### On the minimum direct gap, volume per atom and formation energy of crystals that contain aluminium

The table lists minimum direct gap, volume per atom and formation energy for 14 crystals that contain aluminium, calculated with LAK in VASP.

```
crystal,structure,minimum direct gap (eV),volume per atom (Å³),formation energy (eV/atom)
AlGa3Sb4,Cm,0.37,30.746,-0.27
AlInSbAs,R3m,0.55,30.264,-0.38
AlIn2As3,I-4m2,0.92,27.667,-0.48
AlIn2AsP2,P3m1,1.34,25.619,-0.50
AlGaInP3,P3m1,1.87,22.797,-0.57
Al2AsP,P-4m2,2.23,22.101,-0.66
AlGaInN3,P3m1,1.42,12.769,-0.71
AlGa3B2N6,Cm,3.43,9.559,-0.73
ScAl3N4,P-43m,4.45,11.541,-1.54
LiAlO2,I4_1/amd,7.70,7.798,-2.97
NbAlO4,I-4m2,2.16,11.831,-2.98
Sc2AlInO6,R3,4.75,11.376,-3.21
Al2O3,R3m,5.34,9.113,-3.24
Ba2TaAlO6,P4/mmm,1.90,13.180,-3.28
```

Broadly, a crystal with a larger volume per atom also has a higher formation energy. Compared with AlGa3B2N6, Ba2TaAlO6 has a larger volume per atom (13.180 Å³, 9.559 Å³) and still a lower formation energy (-3.28 eV/atom, -0.73 eV/atom).